Crystals of space group I4/mmm that contain aluminium: mean nearest-neighbour distance and maximum zone-centre phonon frequency without LO shift

The table lists 16 crystals of space group I4/mmm that contain aluminium with their mean nearest-neighbour distance and maximum zone-centre phonon frequency without LO shift. All values were calculated with LDA in VASP 6.6.1.

| crystal | mean nearest-neighbour distance (Å) | max. phonon at Γ, no LO shift (cm⁻¹) |
|---|---|---|
| NbAl3 | 2.685 | 363.3 |
| NaZn2Al2 | 2.669 | 373.2 |
| Al2Ru | 2.567 | 455.5 |
| CaAl2 | 2.886 | 273.1 |
| KZn2Al2 | 2.729 | 285.5 |
| TiAl3 | 2.676 | 354.0 |
| Al3Mo | 2.652 | 383.1 |
| Sc2AlN3 | 2.080 | 725.1 |
| Al4CuW | 2.564 | 420.4 |
| SrAl2Ag2 | 2.750 | 313.8 |
| Al3W2 | 2.622 | 365.2 |
| RbZn2Al2 | 2.770 | 247.1 |
| CsZn2Al2 | 2.813 | 238.4 |
| TiAl4Cu | 2.599 | 418.8 |
| BaAl4 | 2.820 | 343.5 |
| Al4CuMo | 2.557 | 421.1 |

- The mean nearest-neighbour distance is largest for CaAl2 (2.886 Å) and smallest for Sc2AlN3 (2.080 Å).
- The table shows a trend. When the maximum zone-centre phonon frequency without LO shift is higher, the mean nearest-neighbour distance is mostly smaller.
- Compare CaAl2 and CsZn2Al2: maximum zone-centre phonon frequency without LO shift 273.1 cm⁻¹ and 238.4 cm⁻¹, mean nearest-neighbour distance 2.886 Å and 2.813 Å. Here the crystal with the higher maximum zone-centre phonon frequency without LO shift has the larger mean nearest-neighbour distance, against the trend.
- The same happens with BaAl4 and KZn2Al2. Here BaAl4 has the higher maximum zone-centre phonon frequency without LO shift (343.5 cm⁻¹, while KZn2Al2 has 285.5 cm⁻¹). Still, BaAl4 has the larger mean nearest-neighbour distance: 2.820 Å against 2.729 Å.
- The mean nearest-neighbour distance increases steadily along NaZn2Al2 2.669 Å, KZn2Al2 2.729 Å, RbZn2Al2 2.770 Å, CsZn2Al2 2.813 Å. Here one element goes down a group of the periodic table.